## Crystals of four elements compared by minimum direct gap and mean nearest-neighbour distance

Listed here are 8 crystals of four elements with their minimum direct gap and mean nearest-neighbour distance, all calculated at the r2SCAN+D3(BJ) level using VASP.

| crystal | minimum direct gap (eV) | mean nearest-neighbour distance (Å) |
|---|---|---|
| Sc2BiSbTe6 (Pm) | 1.0 | 2.9293 |
| CsNaICl (P4/mmm) | 4.0 | 3.2640 |
| W2TeSeS2 (P3m1) | 1.4 | 2.4859 |
| CsLaGe2O6 (P4/mmm) | 0.3 | 2.0934 |
| Al2InBN4 (Amm2) | 0.5 | 1.7164 |
| BiSb3Te3Se3 (R3m) | 0.2 | 2.9576 |
| AlIn2As2P (I-4m2) | 1.2 | 2.5045 |
| SnH9C3I (P2_1/m) | 4.4 | 1.2862 |

The mean nearest-neighbour distance ranges from 1.2862 Å for SnH9C3I to 3.2640 Å for CsNaICl. The values give no clear sign that mean nearest-neighbour distance and minimum direct gap are connected in this set.